## Results for crystals of space group P4/mmm: net spin moment per atom and density of states near the Fermi level

This step of the workflow collects the net spin moment per atom and density of states near the Fermi level of 13 crystals of space group P4/mmm, each calculated with PBE using SIESTA.

```
crystal,net moment per atom (μB),DOS within 0.2 eV of the Fermi level (states/eV per atom)
Fe3Co2,2.3,0.5
FePd,1.7,0.7
Fe2SnPbO6,0.7,0.4
FeCu3,0.7,0.6
Zn2FePd,0.6,0.5
BaHfFe2O6,0.6,0.6
SrHfFe2O6,0.5,0.5
TaFeSn2O6,0.4,0.2
Ba2TaMnO6,0.4,0.1
Rh2Pb2O5,0.2,0.8
NiAu,0.2,1.3
HfRuPb2O6,0.2,0.3
Ir2Pb2O5,0.1,0.8
```

The net spin moment per atom ranges from 0.1 μB for Ir2Pb2O5 to 2.3 μB for Fe3Co2. In this table, the net spin moment per atom and the density of states near the Fermi level show no clear relation to each other. Taken together, the 8 crystals in the table that contain iron have a mean net spin moment per atom of 0.9 μB. For the other crystals, the mean is 0.2 μB.